Distance to the site's neighbours and substitution energy for carbon-doped crystals that contain germanium

The following table gives distance to the site's neighbours and substitution energy for 15 carbon-doped crystals that contain germanium. These are calculated values, obtained with the unnamed plane-wave code at the PBEsol level.

```
crystal,crystal structure,defect,mean distance to neighbours (Å),substitution energy (eV)
Si7Ge,R3,"C-doped, cell of 32 atoms",1.9556,0.918
V3GeN,Cmcm,"C-doped, cell of 30 atoms",1.9971,1.427
SiGe,R-3m,"C-doped, cell of 28 atoms",2.0271,1.443
Ge3As4,P31c,"C-doped, cell of 28 atoms",1.9244,2.224
Hg2SiGeP4,I-4,"C-doped, cell of 40 atoms",2.0741,2.485
HfGe2N4,Cc,"C-doped, cell of 28 atoms",1.9549,2.523
Sc3GeN2,P6_3/mmc,"C-doped, cell of 36 atoms",2.2347,2.845
Ge2SnN4,Imma,"C-doped, cell of 28 atoms",2.0706,2.939
Si3Ge3N8,Cc,"C-doped, cell of 28 atoms",1.8469,3.192
Ge3N4,Fd-3m,"C-doped, cell of 28 atoms",1.9877,3.259
Hf3Ge3N8,Imm2,"C-doped, cell of 28 atoms",2.1403,3.545
TiSi2Ge3N8,Pm,"C-doped, cell of 42 atoms",1.9022,3.592
Si5GeN8,Pm,"C-doped, cell of 42 atoms",1.8124,3.635
MgGeN2,R-3m,"C-doped, cell of 28 atoms",2.1463,3.831
Pd2SiGe,Pmc2_1,"C-doped, cell of 32 atoms",2.5686,4.318
```

No clear trend links distance to the site's neighbours with substitution energy across these crystals. A similar distance to the site's neighbours does not guarantee a similar substitution energy. C-doped V3GeN (1.9971 Å) and C-doped Ge3N4 (1.9877 Å) have substitution energies of 1.427 eV and 3.259 eV respectively.

All defects are taken as neutral. Energies refer to exchange of atoms with the pure elements.